**Table of work function and surface energy for films that contain palladium**

Calculated values of work function and surface energy are given for 7 films that contain palladium. All calculations were carried out in Quantum ESPRESSO 7.5 at the PBEsol level.

\begin{tabular}{lrrrr}
\hline
crystal & crystal structure & film & work function (eV) & surface energy (J/m²) \\
\hline
CaPd2P2(100) & I4/mmm & 4.1 Å & 4.047 & 1.064 \\
In2NiAgPd(11-20) & P3m1 & 6.5 Å & 4.449 & 1.121 \\
Pd7Se2(010) & P2\_1/c & 10.7 Å & 4.867 & 1.285 \\
PdPtSiGe(100) & Pmn2\_1 & 5.4 Å & 4.699 & 1.506 \\
NiPdGe(100) & Pmn2\_1 & 5.8 Å & 4.753 & 1.589 \\
AuPd(10-10) & R-3m & 6.5 Å & 5.309 & 1.616 \\
CoPd(10-10) & R-3m & 3.8 Å & 4.826 & 2.114 \\
\hline
\end{tabular}

- When the crystals are compared in pairs, the one with the larger work function usually also has the higher surface energy.
- Compare Pd7Se2(010) and NiPdGe(100): the work function is larger for Pd7Se2(010) (4.867 eV against 4.753 eV), whereas the surface energy of Pd7Se2(010) is lower (1.285 J/m² against 1.589 J/m²). This does not follow the tendency.
- The work function hardly distinguishes Pd7Se2(010) from CoPd(10-10), at 4.867 eV and 4.826 eV, whereas their surface energies differ markedly, 1.285 J/m² against 2.114 J/m².